The table below lists the mean nearest-neighbour distance and maximum zone-centre phonon frequency without LO shift of 10 crystals that contain lead, calculated with PBEsol in VASP.

```
crystal,mean nearest-neighbour distance (Å),"max. phonon at Γ, no LO shift (cm⁻¹)"
Si2PbN4 (P2_1/m),1.7832,995
PbGeO3 (cubic perovskite),2.0798,558
Ba2TiPbO6 (P4mm),2.1409,708
ZrSn2PbO6 (Fm-3m),2.2376,800
MgPbSeS (P3m1),2.5745,321
CdSnPbCl6 (P312),2.6853,250
Sc3GaPb (Pm-3m),2.7075,353
CaPb2P2 (P-3m1),2.7814,282
PbSnS2 (P4/nmm),2.8635,208
CaPbS2 (R-3m),2.8638,251
```

CaPbS2 has the largest mean nearest-neighbour distance, 2.8638 Å, and Si2PbN4 the smallest, 1.7832 Å. Compare the mean nearest-neighbour distance and maximum zone-centre phonon frequency without LO shift columns: a larger mean nearest-neighbour distance tends to go with a lower maximum zone-centre phonon frequency without LO shift. Not every pair follows this. For ZrSn2PbO6 and PbGeO3 the mean nearest-neighbour distance is 2.2376 Å and 2.0798 Å, and the maximum zone-centre phonon frequency without LO shift is 800 cm⁻¹ and 558 cm⁻¹, so ZrSn2PbO6 has the larger mean nearest-neighbour distance but the higher maximum zone-centre phonon frequency without LO shift. Likewise, CaPb2P2 has a larger mean nearest-neighbour distance than CdSnPbCl6 (2.7814 Å and 2.6853 Å), while its maximum zone-centre phonon frequency without LO shift is higher (282 cm⁻¹ and 250 cm⁻¹).